We consider here 11 films with (001) faces that contain silicon, whose mean nearest-neighbour distance and surface energy were computed with PBEsol in GPAW 26.7.0 and are listed in the table that follows.

```
crystal           crystal structure    film  mean nearest-neighbour distance (Å)  surface energy (J/m²)
Al4SiO8(001)                   C2/m  14.8 Å                                1.776                  1.872
ZrTiSi4(001)                   P2/c   4.3 Å                                2.461                  2.025
Ta2NbSi2Ge4(001)               C222  13.4 Å                                2.612                  2.060
TaW3Si8(001)                   C2/m  11.9 Å                                2.555                  2.627
SrPtSi(001)                   P2_13   9.7 Å                                2.569                  1.292
ZrSiGe(001)                    C2/c  11.3 Å                                2.616                  1.767
PdSi(001)                      Pnma  12.2 Å                                2.423                  1.802
Ta3Si5Ge(001)                    C2  19.8 Å                                2.573                  2.606
Re2Si(001)                   I4/mmm   9.5 Å                                2.505                  4.623
HfMo2Si6(001)                  C222  13.0 Å                                2.528                  2.261
Ta3Si2Ge4(001)                   C2  20.0 Å                                2.599                  2.270
```

No crystal in the table exceeds Re2Si(001) in surface energy (4.623 J/m²), and none falls below SrPtSi(001) (1.292 J/m²). Knowing the surface energy of a crystal in this set would tell one little about its mean nearest-neighbour distance.